Bulk modulus and volume per atom of crystals that contain niobium from calculation

Here we gather the calculated bulk modulus and volume per atom of 7 crystals that contain niobium. Every value was obtained with PBE+D3(BJ)-ATM using the unnamed plane-wave code.

| crystal | structure | bulk modulus (GPa) | volume per atom (Å³) |
|---|---|---|---|
| NaNbO3 | R-3 | 84 | 12.876 |
| NaNbO3 | R3c | 113 | 12.065 |
| NbAs | WC type | 172 | 17.164 |
| NbAs | I4_1md | 175 | 17.200 |
| NaNbO3 | cubic perovskite | 188 | 12.409 |
| NbP | I4_1md | 200 | 15.555 |
| NbN | WC type | 329 | 10.738 |

NbAs (I4_1md) stands out with a volume per atom of 17.200 Å³, the largest in the table, while the volume per atom of NbN, at 10.738 Å³, is the smallest. For this set of crystals, the bulk modulus and the volume per atom vary largely independently of one another. A mean volume per atom of 12.450 Å³ is found for the 3 crystals that contain oxygen, against 15.164 Å³ for all the rest.